## Table of distance to the site's neighbours and change in volume per atom for point defects in crystals that contain arsenic

The distance to the site's neighbours and change in volume per atom listed here for 9 point defects in crystals that contain arsenic are calculated values (MACE-MPA-0, MACE).

```
crystal    crystal structure                                             defect  mean distance to neighbours (Å)  change in volume (%)
TaAs                 WC type  5.56% C, +1.5% biaxial strain in the (0001) plane                           2.4106                  -1.1
Nb2AsP                  Imm2                          C-doped, cell of 36 atoms                           2.4249                  -1.6
Ga2SbAs                  R3m                                           6.25% Si                           2.5536                  -0.3
Al2GaAs3                P3m1                         Mg-doped, cell of 24 atoms                           2.5827                   2.2
MnCrAs                P4/nmm                          V-doped, cell of 24 atoms                           2.5959                  -0.3
GaAlAs2                 P3m1                         Mg-doped, cell of 36 atoms                           2.6023                   1.6
AlBAs2                    Cm                         Hg-doped, cell of 32 atoms                           2.6247                   4.6
GaIn2AsP2               Imm2                         Sn-doped, cell of 30 atoms                           2.6519                   1.6
GaInSbAs                 R3m                                             25% Te                           2.9070                   3.8
```

Sorting by change in volume per atom roughly sorts by distance to the site's neighbours as well, with larger distances to the site's neighbours mostly among crystals of larger change in volume per atom. An exception: Mg-doped Al2GaAs3 has a larger change in volume per atom than Mg-doped GaAlAs2 (2.2 % against 1.6 %), yet its distance to the site's neighbours is smaller (2.5827 Å against 2.6023 Å). The 3 crystals that contain aluminium have a mean change in volume per atom of 2.8 %, the others one of 0.3 %.